Calculated values of the density of states near the Fermi level and work function are reported here for 13 films with (100) faces. All calculations used LDA as implemented in VASP. The structures used here are those obtained from an earlier relaxation with PBEsol.

```json
[
  {"crystal": "Nb2C(100)", "crystal structure": "–", "film": "11 Å, Nb at the surface", "DOS within 0.2 eV of the Fermi level (states/eV per atom)": 0.74, "work function (eV)": 3.61},
  {"crystal": "AlBP2(100)", "crystal structure": "C2/m", "film": "17.6 Å", "DOS within 0.2 eV of the Fermi level (states/eV per atom)": 0.16, "work function (eV)": 5.51},
  {"crystal": "PdPtSiGe(100)", "crystal structure": "Pmn2_1", "film": "5.4 Å", "DOS within 0.2 eV of the Fermi level (states/eV per atom)": 0.49, "work function (eV)": 4.92},
  {"crystal": "TiNbGe2(100)", "crystal structure": "Cmmm", "film": "7.2 Å", "DOS within 0.2 eV of the Fermi level (states/eV per atom)": 0.96, "work function (eV)": 4.30},
  {"crystal": "TiNiSiGe(100)", "crystal structure": "Pmn2_1", "film": "7.6 Å", "DOS within 0.2 eV of the Fermi level (states/eV per atom)": 0.50, "work function (eV)": 4.53},
  {"crystal": "TiVSi2Ge2(100)", "crystal structure": "C2", "film": "8.3 Å", "DOS within 0.2 eV of the Fermi level (states/eV per atom)": 0.66, "work function (eV)": 4.51},
  {"crystal": "Al2CoNi(100)", "crystal structure": "P2_1", "film": "13.7 Å", "DOS within 0.2 eV of the Fermi level (states/eV per atom)": 0.65, "work function (eV)": 4.79},
  {"crystal": "Ti2Mo3(100)", "crystal structure": "C2/m", "film": "19.0 Å", "DOS within 0.2 eV of the Fermi level (states/eV per atom)": 1.08, "work function (eV)": 3.68},
  {"crystal": "WMoSi4(100)", "crystal structure": "C2/m", "film": "11.7 Å", "DOS within 0.2 eV of the Fermi level (states/eV per atom)": 0.43, "work function (eV)": 4.65},
  {"crystal": "Pt2SiGe(100)", "crystal structure": "Pmma", "film": "4.9 Å", "DOS within 0.2 eV of the Fermi level (states/eV per atom)": 0.18, "work function (eV)": 5.10},
  {"crystal": "NbSiAs(100)", "crystal structure": "P4/nmm", "film": "7.0 Å", "DOS within 0.2 eV of the Fermi level (states/eV per atom)": 0.61, "work function (eV)": 4.73},
  {"crystal": "TiNiSi2(100)", "crystal structure": "Pmmn", "film": "9.6 Å", "DOS within 0.2 eV of the Fermi level (states/eV per atom)": 0.59, "work function (eV)": 4.78},
  {"crystal": "TaAl3(100)", "crystal structure": "I4/mmm", "film": "11.5 Å", "DOS within 0.2 eV of the Fermi level (states/eV per atom)": 0.40, "work function (eV)": 4.55}
]
```

- The highest density of states near the Fermi level in the table belongs to Ti2Mo3(100) (1.08 states/eV per atom). The lowest belongs to AlBP2(100) (0.16 states/eV per atom).
- Work function and density of states near the Fermi level broadly run against each other in this set, with a larger work function usually matched by a lower density of states near the Fermi level.
- The tendency does not hold for Al2CoNi(100) and TaAl3(100). Although Al2CoNi(100) has a larger work function (4.79 eV, against 4.55 eV for TaAl3(100)), its density of states near the Fermi level of 0.65 states/eV per atom is higher than the 0.40 states/eV per atom of TaAl3(100).
- For the 5 crystals that contain titanium, the density of states near the Fermi level averages 0.76 states/eV per atom. The remaining crystals average 0.46 states/eV per atom.